Maximum gap near the Fermi level and substitution energy in a set of niobium-doped crystals that contain oxygen

Each row is one of 9 niobium-doped crystals that contain oxygen. The maximum gap near the Fermi level and substitution energy come from calculations with PBEsol. The program was VASP 6.6.1.

| crystal | crystal structure | defect | max. gap near the Fermi level (eV) | substitution energy (eV) |
|---|---|---|---|---|
| Zr3GeO8 | I-42m | Nb-doped, cell of 24 atoms | 2.976 | 3.34 |
| Zr2HfGeO8 | Pm | Nb-doped, cell of 24 atoms | 3.602 | 3.11 |
| TiSiO4 | P2 | Nb-doped, cell of 36 atoms | 3.752 | 2.47 |
| HfTi3O8 | C222 | Nb-doped, cell of 36 atoms | 2.382 | 1.37 |
| TiO2 | P4_2/mnm | Nb-doped, cell of 24 atoms | 1.952 | 1.24 |
| MgTiTa2O8 | P2 | Nb-doped, cell of 24 atoms | 2.677 | 0.56 |
| WO3 | P4/ncc | Nb-doped, cell of 32 atoms | 0.458 | 0.06 |
| CaV2O6 | C2/m | Nb-doped, cell of 27 atoms | 2.788 | -0.86 |
| BaSnO3 | cubic perovskite | Nb-doped, cell of 35 atoms | 1.320 | -3.69 |

Crystals with a larger maximum gap near the Fermi level tend to have a higher substitution energy as well. The rule is not strict. Nb-doped CaV2O6 is an exception. Its maximum gap near the Fermi level is larger than that of Nb-doped TiO2 (2.788 eV against 1.952 eV). Yet its substitution energy is lower: -0.86 eV against 1.24 eV. The substitution energy ranges from -3.69 eV for Nb-doped BaSnO3 to 3.34 eV for Nb-doped Zr3GeO8.

We treat neutral defects only. Their energies refer to exchange of atoms with the pure elements.